**Computed electron affinity and ionisation energy of films that contain tellurium**

We report electron affinity and ionisation energy of 10 films that contain tellurium, all computed with PBE using VASP. Geometries come from an earlier relaxation with PBEsol.

```
crystal          crystal structure                    film  electron affinity (eV)  ionisation energy (eV)
RuTeSe(010)                 Pmn2_1                  18.5 Å                    4.53                    4.57
CaZnTe2(110)                     –  9 Å, Zn at the surface                    5.47                    5.57
Pb3Te2S(100)                I4/mmm                  11.1 Å                    4.34                    4.41
AlInTeC(11-20)                 R3m                   3.9 Å                    3.64                    5.04
AlAgTe2(11-20)                P3m1                   6.6 Å                    4.61                    5.13
ZnCdTeSe(11-20)               P3m1                   8.6 Å                    3.79                    5.53
Pb6Te3Se2S(010)               C2/m                  19.9 Å                    4.17                    4.59
SrTe(110)                rock salt                  11.7 Å                    2.62                    4.01
SnTe(001)                rock salt                  12.6 Å                    3.56                    3.94
CaCdTe2(110)                     –  9 Å, Cd at the surface                    5.21                    5.33
```

Crystals with a higher ionisation energy mostly have a larger electron affinity as well. Compared with Pb3Te2S(100), AlInTeC(11-20) has a higher ionisation energy, 5.04 eV against 4.41 eV, but a smaller electron affinity, 3.64 eV against 4.34 eV. CaZnTe2(110) and ZnCdTeSe(11-20) have nearly the same ionisation energy (5.57 eV and 5.53 eV) but clearly different electron affinities (5.47 eV and 3.79 eV). The ionisation energy ranges from 3.94 eV for SnTe(001) to 5.57 eV for CaZnTe2(110).